Calculated surface energy, work function and mean nearest-neighbour distance of films with (0001) faces

This table holds calculated surface energy, work function and mean nearest-neighbour distance for 16 films with (0001) faces. The calculations were done in the unnamed code at the PBE level.

| crystal | crystal structure | film | surface energy (J/m²) | work function (eV) | mean nearest-neighbour distance (Å) |
|---|---|---|---|---|---|
| Nd(0001) | P6_3/mmc | 5.9 Å | 0.66 | 3.0 | 3.5189 |
| Sn3Bi2(0001) | P-3m1 | 21.0 Å | 0.21 | 4.0 | 3.1402 |
| Al(0001) | P6_3/mmc | 11.8 Å | 0.84 | 4.0 | 2.8403 |
| Te(0001) | P3_221 | 13.9 Å | 0.46 | 4.6 | 2.8144 |
| In3Ni2(0001) | P-3m1 | 21.5 Å | 0.99 | 4.1 | 2.6615 |
| Li2AgGe(0001) | R-3m | 14.4 Å | 0.49 | 2.8 | 2.6001 |
| TaSi2(0001) | P6_222 | 11.0 Å | 2.37 | 4.2 | 2.5943 |
| WSi2(0001) | P6_422 | 6.6 Å | 1.99 | 4.3 | 2.5332 |
| TaW3(0001) | R-3m | 4.6 Å | 3.41 | 3.8 | 2.5263 |
| TiGe(0001) | P6_3/mmc | 10.1 Å | 1.20 | 4.6 | 2.5242 |
| VSi2(0001) | P6_422 | 4.2 Å | 2.02 | 4.3 | 2.4664 |
| Pt2Si3(0001) | P6_3/mmc | 18.2 Å | 1.11 | 4.3 | 2.4580 |
| Co(0001) | hcp | 14.1 Å | 2.14 | 5.0 | 2.4436 |
| Co3Mo(0001) | P6_3/mmc | 4.1 Å | 2.51 | 4.9 | 2.4029 |
| Co3W(0001) | P6_3/mmc | 4.1 Å | 2.60 | 5.0 | 2.3899 |
| Rh2O3(0001) | R-3c | 4.7 Å | 1.15 | 5.1 | 1.9509 |

The highest surface energy in the table belongs to TaW3(0001), at 3.41 J/m². The lowest belongs to Sn3Bi2(0001), at 0.21 J/m². On the whole, a higher surface energy goes together with a smaller mean nearest-neighbour distance in this table.

The tendency does not hold for TaW3(0001) and Rh2O3(0001). With 3.41 J/m² against 1.15 J/m², TaW3(0001) has the higher surface energy, but with 2.5263 Å against 1.9509 Å, its mean nearest-neighbour distance is larger. Likewise, TaSi2(0001) does not follow the tendency when set beside Pt2Si3(0001). Although TaSi2(0001) has a higher surface energy than Pt2Si3(0001) (2.37 J/m² and 1.11 J/m²), its mean nearest-neighbour distance is larger, at 2.5943 Å against 2.4580 Å for Pt2Si3(0001). If we separate the 3 crystals that contain tungsten from the rest, their mean surface energy is 2.67 J/m², against 1.24 J/m² for the rest.